### Calculated net spin moments per atom for crystals of four elements

The table below lists the net spin moments per atom of 13 crystals of four elements, calculated with r2SCAN in the unnamed plane-wave code. The structures used here had been relaxed beforehand with PBE. The column for mean atomic mass came from the formula alone, not from the calculations.

| crystal | net moment per atom (μB) | mean atomic mass (u) |
|---|---|---|
| Sr2ZrRuO6 (I4/m) | 0.20 | 46.4 |
| La2FeSiO6 (P-1) | 0.40 | 45.8 |
| La4NiPdO8 (C2/m) | 0.14 | 60.6 |
| La2AlFeO6 (R-3) | 0.50 | 45.7 |
| RbKNiO2 (Cmcm) | 0.40 | 43.1 |
| Fe4NiPtB6 (Amm2) | 0.46 | 45.2 |
| Ce2ZrNiO6 (Fm-3m) | 0.40 | 52.6 |
| FeCo3Ni2P4 (Pm) | 0.07 | 47.4 |
| Sr2RuSnO6 (I4/m) | 0.20 | 49.1 |
| Mn3Ni3SbP2 (P-6) | 1.16 | 58.3 |
| Na2CoRuO4 (C2/m) | 0.62 | 33.7 |
| MgMnRh4O8 (F-43m) | 0.36 | 44.2 |
| Co3NiSiGe (Pm) | 0.41 | 56.0 |

The net spin moment per atom ranged from 0.07 μB for FeCo3Ni2P4 to 1.16 μB for Mn3Ni3SbP2. Sorting the crystals by net spin moment per atom did not bring the mean atomic mass into any clear order.